The elastic constant C11, Young's modulus and transverse speed of sound of crystals of space group R3m

The table lists the elastic constant C11, Young's modulus and transverse speed of sound of 15 crystals of space group R3m. The values were calculated with PET-MAD-S 1.6 in UPET. The column for mean atomic mass is taken from the formula of each crystal. It is not a calculated result.

| crystal | mean atomic mass (u) | C11 (GPa) | Young's modulus (GPa) | transverse speed of sound (km/s) |
|---|---|---|---|---|
| Ge4Pb7C3 | 126.9 | 84.63 | 62 | 1.720 |
| Ge4TeSe3 | 81.9 | 74.76 | 42 | 1.766 |
| Cd2SnPb2S5 | 91.8 | 90.28 | 63 | 1.915 |
| BaAsH | 71.1 | 60.53 | 49 | 2.073 |
| Ge4Sn7C3 | 82.7 | 111.62 | 87 | 2.379 |
| AlInAs2 | 72.9 | 109.43 | 80 | 2.554 |
| HfMoSiN | 79.1 | 248.87 | 201 | 2.817 |
| HfSiC2 | 57.6 | 277.69 | 166 | 2.928 |
| Al3In2AsP4 | 50.9 | 127.34 | 95 | 3.189 |
| HfTiSiN | 67.1 | 266.56 | 233 | 3.381 |
| HfTa2MoC4 | 85.5 | 448.62 | 373 | 3.420 |
| ZnGeN2 | 41.5 | 303.80 | 223 | 3.850 |
| Al7AsP6 | 32.1 | 148.80 | 116 | 4.251 |
| ScAl2GaN4 | 28.1 | 500.95 | 391 | 5.631 |
| GaB4N5 | 18.3 | 635.15 | 573 | 7.397 |

Crystals with a higher elastic constant C11 mostly have a higher Young's modulus as well. Compare Ge4TeSe3 and BaAsH. The elastic constant C11 is 74.76 GPa for Ge4TeSe3 and 60.53 GPa for BaAsH. The Young's modulus is 42 GPa for Ge4TeSe3 and 49 GPa for BaAsH. So Ge4TeSe3 has the higher elastic constant C11 but the lower Young's modulus. Averaged over the 5 crystals that contain nitrogen, the Young's modulus is 324 GPa. Averaged over the others, it is 113 GPa. GaB4N5 has the highest Young's modulus in the table (573 GPa). The lowest belongs to Ge4TeSe3 (42 GPa).